## Calculated density, volume per atom, effective hole mass and band gap of crystals that contain zirconium

The density, volume per atom, effective hole mass and band gap of 14 crystals that contain zirconium in this table come from PBE calculations in Quantum ESPRESSO.

```
crystal           structure  density (g/cm³)  volume per atom (Å³)  hole mass (mₑ)  band gap (eV)
ZrSiO4               I4_1/a            5.038                 10.07             1.6           4.19
SrZrO3               I4/mcm            5.316                 14.17             2.3           3.67
Zr2HfTiO8             I-42m            6.598                 11.26             1.7           3.44
Zr2HfTiO8                Cm            5.410                 13.73             3.5           2.89
Mg4ZrN4               P-43m            3.361                 13.42             1.3           2.45
ZrHfSnO6               P3m1            8.006                 11.16             1.0           2.44
ZrHfTi2Pb4O12          Imm2            8.118                 14.18             0.6           2.34
ZrHfPb2O6              P4mm            8.758                 14.79             0.6           2.25
Zr2Pb3O7             I4/mmm            8.197                 15.46             0.6           2.12
Ba2Zr2N3F3            P-4m2            5.713                 16.17             1.1           1.76
SrZrAl2O6            P4/mmm            5.292                 10.32             0.8           1.74
ZrPbSeO2             P4/mmm            7.049                 19.29             0.2           1.05
ZrCoBi         half-Heusler            9.919                 20.04             1.2           1.00
Na2ZrWCl6             P-3m1            3.406                 26.02             0.2           0.37
```

Split by whether they contain lead, the crystals give mean effective hole mass values of 0.5 mₑ (4 crystals) and 1.5 mₑ (the rest). Crystals with a larger effective hole mass mostly have a larger band gap as well. The trend fails for ZrCoBi against ZrHfTi2Pb4O12. Effective hole mass: 1.2 mₑ and 0.6 mₑ. Band gap: 1.00 eV and 2.34 eV. So ZrCoBi has the larger effective hole mass, yet its band gap is smaller. With PBE, volumes usually come out slightly too large, which makes densities slightly too low.